**Calculated defect formation energy, outward shift of the neighbours and maximum shift of a host atom of point defects in crystals that contain tellurium**

Listed here are 8 point defects in crystals that contain tellurium together with their defect formation energy, outward shift of the neighbours and maximum shift of a host atom, each obtained from a PET-OMat-S calculation in UPET.

| crystal | crystal structure | defect | defect formation energy (eV) | mean outward shift of neighbours (Å) | max. shift of a host atom (Å) |
|---|---|---|---|---|---|
| Pb2TeS | R-3m | S-on-Te antisite, cell of 28 atoms | −0.18 | −0.12 | 0.245 |
| Bi3SbTe6 | – | Sb-on-Bi antisite (site 2 of 3), sheet, cell of 20 atoms | 0.23 | −0.06 | 0.087 |
| AgInTe2 | R-3m | Te-on-Ag antisite, cell of 28 atoms | 0.27 | 0.10 | 0.117 |
| Te | P3_121 | Te vacancy, cell of 26 atoms | 0.69 | −0.06 | 0.338 |
| Mo4Te6SeS | – | Mo vacancy (next to 2 Mo, 1 S and 5 Te), sheet, cell of 23 atoms | 1.75 | 0.03 | 0.491 |
| Ga2TeS2 | I4_1md | S vacancy, cell of 29 atoms | 2.11 | 0.04 | 1.005 |
| Pb4TeSe3 | R-3m | Se vacancy (site 1 of 2), cell of 31 atoms | 2.14 | −0.04 | 0.190 |
| Hf3TeS5 | – | S vacancy (site 4 of 5), sheet, cell of 26 atoms | 3.48 | 0.22 | 0.240 |

As a rule, though with some exceptions, the crystals with the higher defect formation energies also have the larger outward shifts of the neighbours. For the Se vacancy in Pb4TeSe3 (defect formation energy 2.14 eV, outward shift of the neighbours −0.04 Å) and the Te-on-Ag antisite in AgInTe2 (defect formation energy 0.27 eV, outward shift of the neighbours 0.10 Å), the tendency fails: the higher defect formation energy belongs to the Se vacancy in Pb4TeSe3, yet its outward shift of the neighbours is smaller. The outward shift of the neighbours ranges from −0.12 Å for the S-on-Te antisite in Pb2TeS to 0.22 Å for the S vacancy in Hf3TeS5. These are neutral defects, and the energies assume that atoms are exchanged with the pure elements.